The table below lists the density of states near the Fermi level and bulk modulus of 11 crystals of three elements, all of which were calculated with PBEsol in the unnamed code.

```
crystal   structure  DOS within 0.2 eV of the Fermi level (states/eV per atom)  bulk modulus (GPa)
VW2N3           R32                                                       0.51               394.6
Ta2NbP3       P-3m1                                                       0.66               193.1
TiCo2Mo        Cmmm                                                       1.06               235.7
LuZrHf2        Pmm2                                                       0.78                91.0
Ti2Pb2O5     P4/mmm                                                       0.34               118.6
InSnBi         I4mm                                                       0.54                48.7
In2AuSb3       Imm2                                                       0.45                47.0
Al3Rh2Ru     P4/mmm                                                       0.27               214.6
Hf2AlN         R-3m                                                       0.33               157.7
TaAlN        P4/nmm                                                       0.37               155.9
ZnAl4Ni        I422                                                       0.35               109.1
```

Within this set, the density of states near the Fermi level does not follow the bulk modulus in any recognisable way. The highest density of states near the Fermi level in the table belongs to TiCo2Mo (1.06 states/eV per atom), and the lowest to Al3Rh2Ru (0.27 states/eV per atom).